Here we collect 16 crystals that contain aluminium and their volume per atom, density, formation energy and band gap. Every value was calculated with r2SCAN, using VASP.

```
crystal	volume per atom (Å³)	density (g/cm³)	formation energy (eV/atom)	band gap (eV)
ScAl4InN6 (C2/m)	9.6	5.06	-1.21	2.9
V2AlO4 (spinel)	10.2	4.49	-2.81	0.0
ZnAl2GeO6 (P4/mmm)	10.3	4.62	-1.03	0.0
AlGaAg2O4 (P-3m1)	11.5	6.79	-1.83	1.5
LaLuYAlO6 (R3)	13.3	6.54	-3.57	4.6
ZrTiAl6 (P4/nmm)	16.4	3.81	-0.48	0.0
Al6AuSn (P4/nmm)	17.4	5.70	0.07	0.0
AlGa3S6 (R3)	17.9	3.97	-0.78	1.6
Zn3AlAs2P (P-6m2)	19.6	4.90	-0.09	0.0
ThAl2Pt (Cmcm)	20.2	9.90	-0.90	0.0
AlGa2P3 (P6_3mc)	20.3	3.53	-0.59	1.7
Al3GaBiAs3 (R3m)	25.0	4.86	-0.37	0.0
Al2GaIn5Sb2P6 (Fmm2)	25.6	4.57	-0.38	0.7
Al5Sb3As2 (R3m)	26.8	4.03	-0.36	0.8
Zn2AlCuTe4 (Aem2)	28.0	5.42	-0.49	1.4
Al5GaSb5As (Pmm2)	28.2	4.35	-0.30	1.0
```

The largest volume per atom in the table belongs to Al5GaSb5As (28.2 Å³), the smallest volume per atom to ScAl4InN6 (9.6 Å³). There is a rough trend that the formation energy is higher where the volume per atom is larger.

The trend breaks for Zn2AlCuTe4 and Al6AuSn. Zn2AlCuTe4 has a volume per atom of 28.0 Å³ and Al6AuSn one of 17.4 Å³, yet the formation energy is -0.49 eV/atom for Zn2AlCuTe4 and 0.07 eV/atom for Al6AuSn, so lower for Zn2AlCuTe4. Crystals that contain antimony (3 of them) have a mean volume per atom of 26.9 Å³, compared with 16.9 Å³ for the others. V2AlO4 and ZnAl2GeO6 are a good example that a similar volume per atom does not mean a similar formation energy: 10.2 Å³ and 10.3 Å³, but -2.81 eV/atom and -1.03 eV/atom.